Calculated formation energy, effective hole mass and minimum direct gap of crystals of space group Cmcm

We calculate the formation energy, effective hole mass and minimum direct gap of 8 crystals of space group Cmcm with PBE, using Quantum ESPRESSO, and collect the results in the table below.

| crystal | formation energy (eV/atom) | hole mass (mₑ) | minimum direct gap (eV) |
|---|---|---|---|
| La3NbO7 | -3.29 | 2.20 | 3.09 |
| Y3NbO7 | -3.31 | 2.05 | 3.00 |
| LaY2NbO7 | -3.32 | 1.94 | 3.08 |
| LaPO4 | -2.66 | 1.92 | 4.04 |
| SrCuBiSe3 | -0.85 | 1.34 | 1.17 |
| K2AgBi | -0.34 | 1.28 | 0.92 |
| BiAsO4 | -1.20 | 0.61 | 2.28 |
| NbAsO4 | -1.91 | 0.47 | 1.43 |

Sort the table by effective hole mass, and the formation energy mostly decreases along it. La3NbO7 does not fit this tendency: its effective hole mass is larger than that of LaY2NbO7 (2.20 mₑ against 1.94 mₑ), yet its formation energy is higher, -3.29 eV/atom against -3.32 eV/atom. The effective hole mass is largest for La3NbO7, at 2.20 mₑ, and smallest for NbAsO4, at 0.47 mₑ. The mean effective hole mass is 2.02 mₑ for the 3 crystals that contain lanthanum and 1.15 mₑ for the rest.